Below are 18 crystals that contain silicon with their density, elastic constant C33, volume per atom and minimum optical phonon frequency. Each value was calculated in SevenNet 0.13.0 with SevenNet-0.

```
crystal      structure  density (g/cm³)  C33 (GPa)  volume per atom (Å³)  min. optical phonon at Γ (cm⁻¹)
SnSiO3             R32             5.86     248.70                  11.0                            -98.5
Ag2HgSiTe4       I-42m             6.10      47.09                  32.5                             25.3
Ni3Si5As          P3m1             5.20     191.42                  13.9                             28.3
Si5Sn3             R3m             4.04      91.07                  25.5                             39.6
Mg2SiSnSb4         I-4             4.21      48.99                  33.6                             43.1
Si5Ge2SnC4        P3m1             4.36     210.15                  14.3                             47.5
LaAuSi          I4_1md             8.57     124.02                  23.5                             48.8
Y2Si3As4O3     P-42_1m             4.09      60.46                  20.6                             51.2
Si5Sn2Pb         P-42m             4.58      69.48                  26.5                             55.5
Pd4Si3Ge            R3             8.08     167.83                  15.0                             56.5
Ir4Si3Ge            R3            13.73     278.92                  14.0                             61.6
Ti3Co3SiGe2        P-6             6.72     241.73                  13.6                             90.4
SiGeSn2O8          I-4             6.16     183.95                  10.5                             91.7
TiMoSi           P-62m             6.28     180.63                  15.2                            100.2
HfVCoSi2         I-4m2             7.95     267.75                  14.4                            101.8
TiCo2RuSi4        R-3m             6.29     194.64                  12.5                            123.7
VRuSi4          P4/mmm             4.93     232.16                  14.8                            147.5
Mg2ZrSiO6           R3             4.23     193.46                  10.4                            181.5
```

Crystals with a higher elastic constant C33 mostly have a smaller volume per atom. There are exceptions. One exception is HfVCoSi2. It has a higher elastic constant C33 than SiGeSn2O8 (267.75 GPa against 183.95 GPa), but its volume per atom is larger (14.4 Å³ against 10.5 Å³). The highest elastic constant C33 belongs to Ir4Si3Ge (278.92 GPa). The lowest elastic constant C33 belongs to Ag2HgSiTe4 (47.09 GPa).

A negative phonon frequency in this table is an imaginary frequency. It shows that the structure, as given, is not stable. These calculations do not show whether all of these crystals can be made. Some exist only on paper.